Listed below are 12 crystals of space group Fd-3m together with their formation energy, maximum zone-centre phonon frequency without LO shift, minimum optical phonon frequency and mean nearest-neighbour distance. These quantities were computed at the PET-OMat-S level, and UPET was used for all calculations.

```
crystal  formation energy (eV/atom)  max. phonon at Γ, no LO shift (cm⁻¹)  min. optical phonon at Γ (cm⁻¹)  mean nearest-neighbour distance (Å)
Mn3S4                        -0.573                                   334                            101.2                                 2.38
RbOs2S6                      -0.131                                   437                           -125.7                                 2.48
SnS2                         -0.385                                   306                             65.7                                 2.60
LiZn                         -0.227                                   391                            139.3                                 2.67
MnTe2                        -0.239                                   226                             46.0                                 2.69
LiGa                         -0.326                                   348                            166.5                                 2.70
LiAl                         -0.188                                   361                            266.7                                 2.74
ZnAl                          0.149                                   202                             82.5                                 2.78
LiCd                         -0.271                                   305                            110.6                                 2.92
LiIn                         -0.260                                   255                            113.3                                 2.99
NaIn                         -0.143                                   161                             75.9                                 3.24
NaSb                         -0.122                                   144                           -109.0                                 3.32
```

The mean nearest-neighbour distance ranges from 2.38 Å for Mn3S4 to 3.32 Å for NaSb. In most cases, the mean nearest-neighbour distance is smaller where the maximum zone-centre phonon frequency without LO shift is higher.

A deviation is observed for LiZn compared with Mn3S4. Its maximum zone-centre phonon frequency without LO shift is higher (391 cm⁻¹ against 334 cm⁻¹), but its mean nearest-neighbour distance (2.67 Å) is larger than that of Mn3S4 (2.38 Å). Another deviation is observed for LiAl, whose maximum zone-centre phonon frequency without LO shift is higher than that of SnS2 (361 cm⁻¹ versus 306 cm⁻¹). Nevertheless, the mean nearest-neighbour distance obtained for LiAl, 2.74 Å, is larger than the 2.60 Å found for SnS2. Down the group, the mean nearest-neighbour distance varies without a consistent direction: LiAl 2.74 Å, LiGa 2.70 Å, LiIn 2.99 Å. In the table, negative frequencies denote imaginary modes, and any such mode shows that the structure is unstable in the form considered.